Computed band gaps of crystals that contain tin

This table collects calculated band gaps for 8 crystals that contain tin. The method throughout is AM05, and the program is SIESTA. The crystal structures were relaxed beforehand with HSE06, a different method from the one used for the values here. The mean atomic mass is not a result of the calculations. It follows directly from the chemical formula.

```
crystal,mean atomic mass (u),band gap (eV)
MgIn2SnAs4 (P1),84.04,0.000
MgIn2SnAs4 (Aem2),84.04,0.000
MgIn2SnAs4 (I-42m),84.04,0.236
SnO2 (Pa-3),50.24,0.800
ZrSnO4 (Pmmm),45.66,1.730
ZrSnO4 (Pmm2),45.66,1.941
ZrSnO4 (I4_1md),45.66,2.149
ZrSnO4 (P-42_1m),45.66,2.593
```

A mean band gap of 2.103 eV is found for the 4 crystals that contain zirconium, against 0.259 eV for all other crystals in the table. The mean atomic mass and the band gap tend to run in opposite directions here. Where the mean atomic mass is higher, the band gap is mostly smaller. Band gaps calculated with AM05 are usually smaller than measured ones.